Computed volume per atom, elastic constant C44, Young's modulus and formation energy of crystals that contain selenium

Listed below are 19 crystals that contain selenium together with their volume per atom, elastic constant C44, Young's modulus and formation energy. These quantities were computed with PET-OMAD-S, and the calculations were run in UPET 0.3.1.

| crystal | structure | volume per atom (Å³) | C44 (GPa) | Young's modulus (GPa) | formation energy (eV/atom) |
|---|---|---|---|---|---|
| TiMoSeS | P3m1 | 14.999 | 157.4 | 252.7 | −0.865 |
| Ti2Ge2SeS | P4mm | 15.938 | 63.6 | 175.5 | −0.919 |
| Cu4SeS3 | P3m1 | 17.496 | 14.9 | 43.6 | −0.188 |
| Be3CdSe3S | R3m | 18.739 | 30.8 | 89.5 | −0.724 |
| Ti4SeS7 | R3m | 18.764 | 28.2 | 70.7 | −1.323 |
| Cd6SeS5 | P-3m1 | 20.154 | 38.1 | 89.8 | −0.530 |
| ScAlGaInSe6 | R3 | 22.625 | 19.8 | 62.6 | −0.805 |
| MgZn2Se3 | I-4m2 | 23.584 | 28.3 | 57.5 | −0.842 |
| MgZnSe2 | R3m | 24.223 | 15.5 | 50.6 | −0.925 |
| Zn6Te3Se2S | P3m1 | 24.633 | 21.1 | 65.9 | −0.517 |
| CaGa2Se4 | I-4 | 25.438 | 15.2 | 35.2 | −0.941 |
| AlInCdSe4 | I-4 | 26.474 | 24.2 | 44.5 | −0.653 |
| MgHgSe2 | P-4m2 | 27.399 | 19.9 | 36.6 | −0.696 |
| CdSe | wurtzite | 28.156 | 12.4 | 39.0 | −0.565 |
| Cd5Te2SeS2 | I-4m2 | 28.962 | 21.0 | 40.9 | −0.494 |
| Pb3TeSeS | P3m1 | 29.070 | 42.9 | 59.8 | −0.474 |
| Bi8Se3S | P3m1 | 29.737 | 15.9 | 38.2 | −0.197 |
| Cd5Te4Se | R3m | 32.979 | 11.9 | 37.2 | −0.406 |
| Hg4Te3Se | R3m | 33.170 | 9.8 | 31.2 | −0.142 |

The elastic constant C44 ranges from 9.8 GPa for Hg4Te3Se to 157.4 GPa for TiMoSeS. As a rule, though with some deviations, the crystals whose elastic constant C44 is higher are also those whose Young's modulus is higher. A counterexample is provided by MgHgSe2 and Cu4SeS3. With an elastic constant C44 of 19.9 GPa, MgHgSe2 exceeds the 14.9 GPa of Cu4SeS3 in this respect, yet its Young's modulus is lower: 36.6 GPa, as opposed to 43.6 GPa for Cu4SeS3. A comparison of averages gives a mean elastic constant C44 of 83.1 GPa for the 3 crystals that contain titanium, against 21.4 GPa for all other entries.